**Density and volume per atom of crystals with the rock-salt structure**

Here we list density and volume per atom for 9 crystals with the rock-salt structure. The calculations used PBEsol+D3(BJ) and were run in VASP. Unlike the other values, the mean atomic mass does not come from the calculations. It is fixed by the formula.

| crystal | mean atomic mass (u) | density (g/cm³) | volume per atom (Å³) |
|---|---|---|---|
| PbTe | 167.40 | 8.7 | 32.00 |
| PbSe | 143.09 | 8.7 | 27.32 |
| LaTe | 133.25 | 7.1 | 31.35 |
| PbS | 119.63 | 8.0 | 24.79 |
| WC | 97.93 | 16.1 | 10.09 |
| CdSe | 95.69 | 7.4 | 21.60 |
| HfB | 94.65 | 11.7 | 13.42 |
| InP | 72.90 | 6.2 | 19.63 |
| MnS | 43.50 | 5.0 | 14.40 |

The volume per atom is largest for PbTe and smallest for WC. The values are 32.00 Å³ and 10.09 Å³. Crystals with a larger volume per atom mostly have a higher mean atomic mass as well. There are exceptions. The trend does not hold for InP and WC. Volume per atom: 19.63 Å³ for InP, 10.09 Å³ for WC. Mean atomic mass: 72.90 u for InP, 97.93 u for WC. So InP has the larger volume per atom, but its mean atomic mass is lower. Replacing one element by the next one down its group raises the volume per atom each time: PbS 24.79 Å³, PbSe 27.32 Å³, PbTe 32.00 Å³.